Listed below are 15 crystals that contain nitrogen with their volume per atom and density, as obtained from PBE calculations in VASP 6.6.1. The mean atomic mass follows directly from the formula of each crystal and is not a result of the calculations.

| crystal | structure | volume per atom (Å³) | density (g/cm³) | mean atomic mass (u) |
|---|---|---|---|---|
| TlPdN | P6/mmm | 17.59 | 10.22 | 108.3 |
| HfN | Cm | 14.77 | 10.82 | 96.2 |
| ScTa2N3 | P4/mmm | 10.48 | 11.85 | 74.8 |
| GeSn2N2 | C2/m | 16.60 | 6.76 | 67.6 |
| Ga2PN | Pmmm | 16.03 | 4.78 | 46.1 |
| Li2WN2 | I4/mmm | 8.25 | 9.09 | 45.1 |
| GaN | P-3m1 | 11.70 | 5.94 | 41.9 |
| LuAl3N4 | Pm-3m | 10.18 | 6.36 | 39.0 |
| Na4IN | C2/m | 29.91 | 2.15 | 38.8 |
| Mg3ZrN | Pm-3m | 17.49 | 3.38 | 35.6 |
| AlGa2N3 | P1 | 11.37 | 5.07 | 34.7 |
| LiGeN | Cmcm | 11.73 | 4.42 | 31.2 |
| CaSi3N2 | P-4m2 | 16.05 | 2.63 | 25.4 |
| Si4N | P-3m1 | 12.43 | 3.38 | 25.3 |
| RbAlH8N4 | P4/n | 10.82 | 1.94 | 12.6 |

Where the mean atomic mass is higher, the density is mostly higher as well. The tendency does not hold in every case. Compare Ga2PN and LuAl3N4: the former has the higher mean atomic mass (46.1 u against 39.0 u), but its density is lower (4.78 g/cm³ against 6.36 g/cm³). Density is mean atomic mass over volume per atom. Ga2PN has the heavier atoms, but they take up more room (16.03 Å³ against 10.18 Å³ for LuAl3N4), so Ga2PN is less dense. Although LuAl3N4 and Na4IN are close in mean atomic mass, at 39.0 u and 38.8 u, they differ clearly in density, at 6.36 g/cm³ and 2.15 g/cm³.